The table below lists the elastic constant C44 and Debye temperature of 13 crystals that contain lanthanum, all calculated with MACE-MPA-0 in MACE 0.3.16.

```
crystal	structure	C44 (GPa)	elastic Debye temperature (K)
CaLaBi2O6	Fm-3m	13.4	292.01
La7Co3	P6_3mc	14.3	162.29
La3Mg	Cu3Au type	20.9	171.25
La2Cu2Ag	P4/mbm	24.7	189.02
La3Al	Cu3Au type	27.6	210.46
LaIrPb2O6	R-3	34.1	225.95
LaIn2Sn	P4/mmm	34.7	214.83
RbLaAu4O8	I-4	36.6	260.44
LaYSb2	R-3m	44.7	240.11
La2ZnSiO6	R-3	64.4	477.92
LaRu3As2	P6/mmm	65.1	359.98
KLaTi2O6	Fm-3m	102.6	657.18
LaAlO3	R-3c	103.4	599.92
```

Crystals with a higher elastic constant C44 tend to have a higher Debye temperature as well, although the trend is not without exceptions. One departure concerns La3Al and CaLaBi2O6. The elastic constant C44 is 27.6 GPa for La3Al and 13.4 GPa for CaLaBi2O6, while the Debye temperature is 210.46 K and 292.01 K respectively, so the Debye temperature of La3Al is lower despite the higher elastic constant C44. The elastic constant C44 is highest for LaAlO3 and lowest for CaLaBi2O6, with values of 103.4 GPa and 13.4 GPa respectively.